**Volume per atom, density and formation energy in crystals that contain bismuth, calculated values**

Below are 12 crystals that contain bismuth. The columns give their volume per atom, density and formation energy. These values come from r2SCAN calculations in VASP 6.6.1. The column for mean atomic mass needs no calculation. It follows directly from the formula.

\begin{tabular}{lrrrrr}
\hline
crystal & structure & volume per atom (Å³) & density (g/cm³) & mean atomic mass (u) & formation energy (eV/atom) \\
\hline
Li2VBiO6 & P4/m & 11.1 & 5.51 & 36.98 & -1.6964 \\
Na6BiAs & P4/mmm & 24.7 & 3.55 & 52.73 & -0.4909 \\
LaAl4Bi3O12 & Im-3m & 10.7 & 8.30 & 53.29 & -2.6088 \\
Ba2NbBiO6 & P4/mmm & 15.8 & 7.06 & 67.25 & -2.6011 \\
CdBi2O6 & Pmn2\_1 & 14.3 & 8.10 & 69.60 & -0.9188 \\
NaBiSO & I4\_1md & 19.1 & 6.09 & 70.01 & -1.0241 \\
VBiSe4 & Cmcm & 31.2 & 5.10 & 95.97 & -0.4303 \\
AlGaIn4Bi4P2 & C222 & 31.8 & 6.33 & 121.15 & -0.1008 \\
KSnBi & P6\_3mc & 38.8 & 5.23 & 122.26 & -0.3482 \\
SrLa3Bi2 & Immm & 35.3 & 7.22 & 153.72 & -0.8196 \\
InAuBi & half-Heusler & 26.7 & 10.82 & 173.59 & -0.0667 \\
InAu6Bi5 & R32 & 25.2 & 12.85 & 195.13 & -0.0579 \\
\hline
\end{tabular}

The volume per atom mostly grows with the mean atomic mass. A few crystals may break this pattern. An exception: CdBi2O6 has a mean atomic mass of 69.60 u, above the 52.73 u of Na6BiAs. Its volume per atom, 14.3 Å³, is smaller than the 24.7 Å³ of Na6BiAs. InAu6Bi5 and AlGaIn4Bi4P2 likewise go against the tendency. The mean atomic mass of InAu6Bi5 (195.13 u) is higher than that of AlGaIn4Bi4P2 (121.15 u). Even so, the volume per atom of InAu6Bi5 (25.2 Å³) is smaller than that of AlGaIn4Bi4P2 (31.8 Å³). KSnBi has the largest volume per atom in the table, at 38.8 Å³. LaAl4Bi3O12 has the smallest, at 10.7 Å³. 5 crystals contain oxygen. Their mean volume per atom is 14.2 Å³. The mean for the others is 30.5 Å³. Na6BiAs has a mean atomic mass of 52.73 u, and LaAl4Bi3O12 one of 53.29 u. These are nearly equal. The volume per atom is 24.7 Å³ for Na6BiAs but 10.7 Å³ for LaAl4Bi3O12.